For 9 crystals that contain tellurium we calculated density, volume per atom and formation energy with PET-MAD-S 1.6, using UPET 0.3.1, and collected the results in the table.

| crystal | structure | density (g/cm³) | volume per atom (Å³) | formation energy (eV/atom) |
|---|---|---|---|---|
| CsInTeSe | Pmm2 | 4.381 | 43.049 | -0.8642 |
| Mg2Zn3PbTe6 | P3m1 | 5.144 | 32.755 | -0.6810 |
| ZnCd2Te2S | P3m1 | 5.411 | 29.538 | -0.6329 |
| In2Cu2Te3S | C2 | 5.776 | 27.729 | -0.4246 |
| AlGaTe3 | C2/m | 5.473 | 29.099 | -0.3893 |
| In2Ag2Te3Se | Amm2 | 5.768 | 32.644 | -0.3466 |
| InAuTe2 | I-42d | 7.074 | 33.275 | -0.2953 |
| Hg4Te2SeS | P3m1 | 7.659 | 31.672 | -0.1976 |
| BiTe | zinc blende | 5.879 | 47.533 | 0.3109 |

For the formation energy, the two ends of the table are CsInTeSe at -0.8642 eV/atom and BiTe at 0.3109 eV/atom. In most pairs, the crystal with the higher formation energy also has the higher density. Compare AlGaTe3 with In2Cu2Te3S. With -0.3893 eV/atom, AlGaTe3 has a higher formation energy than In2Cu2Te3S (-0.4246 eV/atom), and still its density of 5.473 g/cm³ is lower than that of In2Cu2Te3S, which is 5.776 g/cm³.